# Calculated gap between filled and empty levels and defect formation energy of point defects in crystals that contain carbon

For 6 point defects in crystals that contain carbon we calculated the gap between filled and empty levels and defect formation energy with PBE, using ABINIT 10.8.3. The results are collected in the table below.

```
crystal,crystal structure,defect,gap between filled and empty levels (eV),defect formation energy (eV)
SiC,P6_3mc,"C vacancy (site 2 of 2), cell of 31 atoms",0.000,3.46
SnC,wurtzite,"Sn interstitial, cell of 37 atoms",0.000,7.17
In2TeC,R3m,"In-on-Te antisite, −1% biaxial strain in the (0001) plane, cell of 28 atoms",0.000,1.23
VGaC2,R3m,"C vacancy (next to 1 Ga and 3 V), cell of 27 atoms",0.015,1.49
HfSiC2,P3m1,"C-on-Si antisite (site 2 of 3), cell of 36 atoms",0.549,4.97
Si5SnC6,P3m1,"C-on-Si antisite (site 4 of 5), cell of 36 atoms",0.622,4.02
```

The 3 crystals that contain silicon have a mean gap between filled and empty levels of 0.390 eV, compared with 0.005 eV for the remainder. The data show no consistent trend linking the defect formation energy to the gap between filled and empty levels. The energies given are for neutral defects, with the pure elements serving as the source and sink of atoms.